Listed here are 10 crystals of space group I-4m2 with their bulk modulus, Poisson's ratio and transverse speed of sound, calculated at the PET-OMAD-S level using UPET 0.3.1.

| crystal | bulk modulus (GPa) | Poisson's ratio | transverse speed of sound (km/s) |
|---|---|---|---|
| Al3PN2 | 143.7 | 0.30 | 4.82 |
| ScAl2In2N5 | 157.6 | 0.32 | 3.58 |
| TiNiRuSi2 | 181.2 | 0.35 | 3.10 |
| In3AsP2 | 61.4 | 0.30 | 2.40 |
| Zn3Te2S | 55.5 | 0.29 | 2.23 |
| Mg5TeSe4 | 43.3 | 0.37 | 1.93 |
| GaIn4Sb5 | 41.8 | 0.29 | 1.87 |
| Cd4HgS5 | 59.9 | 0.38 | 1.73 |
| Cd3Te2S | 44.5 | 0.36 | 1.58 |
| Hg3Te2S | 44.8 | 0.38 | 1.25 |

Where one crystal has a higher bulk modulus than another, its transverse speed of sound is in most cases higher too. Compared with GaIn4Sb5, Hg3Te2S has a higher bulk modulus, 44.8 GPa against 41.8 GPa. Its transverse speed of sound, however, is lower: 1.25 km/s for Hg3Te2S and 1.87 km/s for GaIn4Sb5.

Another case I found runs against the trend as well. For TiNiRuSi2 the bulk modulus is 181.2 GPa and for Al3PN2 it is 143.7 GPa, so TiNiRuSi2 has the higher bulk modulus. Even so, the transverse speed of sound of TiNiRuSi2, 3.10 km/s, is lower than that of Al3PN2, 4.82 km/s. For Zn3Te2S 2.23 km/s, Cd3Te2S 1.58 km/s, Hg3Te2S 1.25 km/s, which varies only one element down a group of the periodic table, the transverse speed of sound falls from each member to the next.